**Density of states near the Fermi level and mean nearest-neighbour distance for a set of films that contain zirconium**

For 10 films that contain zirconium, the table gives density of states near the Fermi level and mean nearest-neighbour distance. The values come from PBEsol calculations run in GPAW.

| crystal | crystal structure | film | DOS within 0.2 eV of the Fermi level (states/eV per atom) | mean nearest-neighbour distance (Å) |
|---|---|---|---|---|
| Zr2Cu(001) | – | 11 Å, Zr at the surface | 1.6 | 2.787 |
| Zr3Cd(111) | Cu3Au type | 7.6 Å | 1.5 | 3.046 |
| Zr5Ti3Ga2(100) | – | 8 Å, Ga at the surface | 1.5 | 2.843 |
| Na3Zr3Al2(0001) | – | 10 Å, Na at the surface | 0.9 | 2.960 |
| Zr2TaGe2(100) | P4/mbm | 10.4 Å | 0.8 | 2.663 |
| ZrRu(110) | – | 11 Å, Ru at the surface | 0.7 | 2.734 |
| Zr5Ga9Cd6(100) | – | 10 Å, Cd at the surface | 0.7 | 2.795 |
| ZrGe2(010) | Cmcm | 14.9 Å | 0.3 | 2.697 |
| ZrP2(010) | Pnma | 3.5 Å | 0.3 | 2.333 |
| ZrB12(001) | Fm-3m | 11.1 Å | 0.2 | 1.745 |

As a rule, the entries with a higher density of states near the Fermi level are also those with a larger mean nearest-neighbour distance. The trend does not hold for Zr2Cu(001) and Na3Zr3Al2(0001). Although the density of states near the Fermi level of Zr2Cu(001) is higher (1.6 states/eV per atom versus 0.9 states/eV per atom), its mean nearest-neighbour distance is smaller (2.787 Å versus 2.960 Å). Density of states near the Fermi level ranges from 0.2 states/eV per atom for ZrB12(001) up to 1.6 states/eV per atom for Zr2Cu(001).